Computed Young's modulus, elastic constant C44 and mean nearest-neighbour distance for crystals of two elements

Calculations with the unnamed plane-wave code at the LDA level yielded the Young's modulus, elastic constant C44 and mean nearest-neighbour distance reported below for 10 crystals of two elements.

```json
[
  {"crystal": "IrO2", "structure": "Pa-3", "Young's modulus (GPa)": 420.93, "C44 (GPa)": 183.57, "mean nearest-neighbour distance (Å)": 1.9751},
  {"crystal": "WO3", "structure": "ReO3 type", "Young's modulus (GPa)": 346.32, "C44 (GPa)": 70.09, "mean nearest-neighbour distance (Å)": 1.8881},
  {"crystal": "MoO3", "structure": "ReO3 type", "Young's modulus (GPa)": 309.39, "C44 (GPa)": 63.41, "mean nearest-neighbour distance (Å)": 1.8821},
  {"crystal": "AlFe7", "structure": "I4/mmm", "Young's modulus (GPa)": 277.65, "C44 (GPa)": 164.87, "mean nearest-neighbour distance (Å)": 2.3735},
  {"crystal": "LiPd7", "structure": "Fm-3m", "Young's modulus (GPa)": 171.29, "C44 (GPa)": 86.74, "mean nearest-neighbour distance (Å)": 2.6930},
  {"crystal": "ScRh", "structure": "CsCl type", "Young's modulus (GPa)": 156.21, "C44 (GPa)": 61.50, "mean nearest-neighbour distance (Å)": 2.7308},
  {"crystal": "Mg2Si", "structure": "antifluorite", "Young's modulus (GPa)": 113.61, "C44 (GPa)": 47.97, "mean nearest-neighbour distance (Å)": 2.7107},
  {"crystal": "PbS", "structure": "rock salt", "Young's modulus (GPa)": 87.86, "C44 (GPa)": 19.69, "mean nearest-neighbour distance (Å)": 2.9222},
  {"crystal": "Al3Cd", "structure": "P-6m2", "Young's modulus (GPa)": 66.47, "C44 (GPa)": 28.23, "mean nearest-neighbour distance (Å)": 2.8231},
  {"crystal": "MgCl2", "structure": "R-3m", "Young's modulus (GPa)": 34.40, "C44 (GPa)": 5.66, "mean nearest-neighbour distance (Å)": 2.4683}
]
```

In general, a higher elastic constant C44 goes along with a higher Young's modulus in this set. Not all pairs follow the trend. For AlFe7, the elastic constant C44 is higher than for WO3 (164.87 GPa against 70.09 GPa), while the Young's modulus of AlFe7 (277.65 GPa) is lower than that of WO3 (346.32 GPa). The Young's modulus ranges from 34.40 GPa for MgCl2 to 420.93 GPa for IrO2.